Calculations with r2SCAN+D3(BJ)-ATM in the unnamed plane-wave code gave density of states near the Fermi level, surface energy, work function and mean nearest-neighbour distance for 6 films that contain oxygen, as tabulated below.

```
crystal        crystal structure    film  DOS within 0.2 eV of the Fermi level (states/eV per atom)  surface energy (J/m²)  work function (eV)  mean nearest-neighbour distance (Å)
TiIrO4(100)                 Cmmm  12.7 Å                                                       0.44                    1.7                5.99                               1.9141
VO2(110)                P4_2/mnm   6.4 Å                                                       0.16                    0.5                5.54                               1.8027
IrO2(110)                   Pa-3   6.9 Å                                                       0.61                    2.4                5.32                               1.9303
LaTiO3(100)                 Pnma   5.6 Å                                                       0.49                    1.4                2.57                               2.0050
Ba6NO3F2(010)               C2/m  17.6 Å                                                       0.26                    0.5                2.34                               2.6452
Ti4O5(100)                  I4/m   6.6 Å                                                       0.33                    1.8                2.18                               1.9733
```

At the top of the work function range is TiIrO4(100) with 5.99 eV. At the bottom is Ti4O5(100) with 2.18 eV. In most pairs of crystals, the one with the larger work function has the smaller mean nearest-neighbour distance. TiIrO4(100) and VO2(110) run against this tendency. TiIrO4(100) has the larger work function, 5.99 eV against 5.54 eV, yet its mean nearest-neighbour distance is larger: 1.9141 Å against 1.8027 Å.